Given below: change in volume per atom and distance to the site's neighbours of 12 point defects in crystals that contain antimony. All values were calculated with PET-MAD-S 1.6+D3(BJ), using UPET.

```json
[
  {"crystal": "Sb2S3", "crystal structure": "R-3m", "defect": "12.5% Pb, −0.5% biaxial strain in the (0001) plane", "change in volume (%)": 0.4, "mean distance to neighbours (Å)": 2.8923},
  {"crystal": "BiSbSe3", "crystal structure": "Pnma", "defect": "25% Sn", "change in volume (%)": -1.3, "mean distance to neighbours (Å)": 3.0634},
  {"crystal": "BiSb3Te2Se4", "crystal structure": "Pm", "defect": "Pb-doped, cell of 30 atoms", "change in volume (%)": 0.4, "mean distance to neighbours (Å)": 2.9671},
  {"crystal": "BiSb3Te4Se2", "crystal structure": "R3m", "defect": "11.1% Sn", "change in volume (%)": -0.3, "mean distance to neighbours (Å)": 3.0041},
  {"crystal": "Sc2Ni2BiSb", "crystal structure": "R3m", "defect": "Co-doped, cell of 24 atoms", "change in volume (%)": -0.2, "mean distance to neighbours (Å)": 2.5951},
  {"crystal": "Sb2TeSe2", "crystal structure": "R-3m", "defect": "25% Mg", "change in volume (%)": -4.5, "mean distance to neighbours (Å)": 2.9389},
  {"crystal": "InSb3Te3Se3", "crystal structure": "R3m", "defect": "8.33% Sn", "change in volume (%)": -0.5, "mean distance to neighbours (Å)": 2.9789},
  {"crystal": "Sb4Te5Se", "crystal structure": "R3m", "defect": "20% As", "change in volume (%)": -6.9, "mean distance to neighbours (Å)": 2.7714},
  {"crystal": "Sb2Te3", "crystal structure": "R-3m", "defect": "12.5% Mg", "change in volume (%)": -1.9, "mean distance to neighbours (Å)": 2.9859},
  {"crystal": "BiSbTe3", "crystal structure": "R3m", "defect": "25% Pb", "change in volume (%)": -0.2, "mean distance to neighbours (Å)": 3.1971},
  {"crystal": "Al3Sb2As", "crystal structure": "P3m1", "defect": "12.5% Ge", "change in volume (%)": -1.8, "mean distance to neighbours (Å)": 2.4299},
  {"crystal": "Rb2Ca2SbAs", "crystal structure": "P4mm", "defect": "25% Ba, +1.5% biaxial strain in the (001) plane", "change in volume (%)": -0.2, "mean distance to neighbours (Å)": 4.0229}
]
```

No clear link between change in volume per atom and distance to the site's neighbours is visible here.